The table lists the lattice parameter c and transverse speed of sound of 10 crystals of space group I-42m, calculated with r2SCAN in VASP 6.6.1.

```
crystal     c (Å)  transverse speed of sound (km/s)
Cu2HgSiTe4  11.84                               1.9
Mg2AlCuSe4  11.48                               2.4
AlCd2AgS4   11.00                               2.1
GaInAg2S4   12.13                               2.0
In2CdSnP4   11.70                               2.6
In2HgTe4    12.84                               1.5
Mg2AlCuTe4  12.56                               2.0
GaAgHg2Se4  11.72                               1.5
Mg2AlCuS4   10.90                               3.1
BeAg2PbS4   12.05                               1.9
```

On the whole, the lattice parameter c and the transverse speed of sound move in opposite directions: where the lattice parameter c is larger, the transverse speed of sound is mostly lower. Not every pair follows the tendency. Mg2AlCuTe4 has the larger lattice parameter c (12.56 Å, compared with 11.72 Å for GaAgHg2Se4), yet its transverse speed of sound is higher (2.0 km/s, compared with 1.5 km/s). In2CdSnP4 and GaAgHg2Se4 almost share a lattice parameter c (11.70 Å, 11.72 Å), while their transverse speed of sound values, 2.6 km/s and 1.5 km/s, lie clearly apart. The 3 crystals that contain mercury have a mean transverse speed of sound of 1.6 km/s. For the others, the mean is 2.3 km/s.